A table of minimum direct gap and volume per atom for crystals that contain rubidium

Calculations with r2SCAN in VASP 6.6.1 provide the minimum direct gap and volume per atom of the 8 crystals that contain rubidium gathered in the table below.

| crystal | minimum direct gap (eV) | volume per atom (Å³) |
|---|---|---|
| Rb3ScCl6 (Fm-3m) | 4.6 | 33.89 |
| Rb2O (antifluorite) | 2.5 | 25.73 |
| RbS3Br (R3m) | 1.9 | 33.66 |
| RbHf2GaO6 (P4/mmm) | 2.4 | 14.41 |
| RbK2BiI6 (Fm-3m) | 3.2 | 54.48 |
| RbPbI2Br (Pmmm) | 2.6 | 45.10 |
| Rb2AgI3 (P-3m1) | 3.0 | 41.54 |
| Rb2TaNbO6 (P4/mmm) | 2.2 | 13.33 |

The volume per atom and the minimum direct gap tend to go together: where the volume per atom is larger, the minimum direct gap is mostly larger as well. Compare RbS3Br and RbHf2GaO6. Although the volume per atom of RbS3Br is larger (33.66 Å³ against 14.41 Å³), its minimum direct gap (1.9 eV) is smaller than the 2.4 eV of RbHf2GaO6. Another departure occurs between RbPbI2Br and Rb3ScCl6. Here RbPbI2Br combines the larger volume per atom, 45.10 Å³ as against 33.89 Å³, with a minimum direct gap of 2.6 eV that is smaller than that of Rb3ScCl6 (4.6 eV). Rb3ScCl6 and RbS3Br have nearly the same volume per atom, 33.89 Å³ and 33.66 Å³, but their minimum direct gaps differ clearly, at 4.6 eV and 1.9 eV.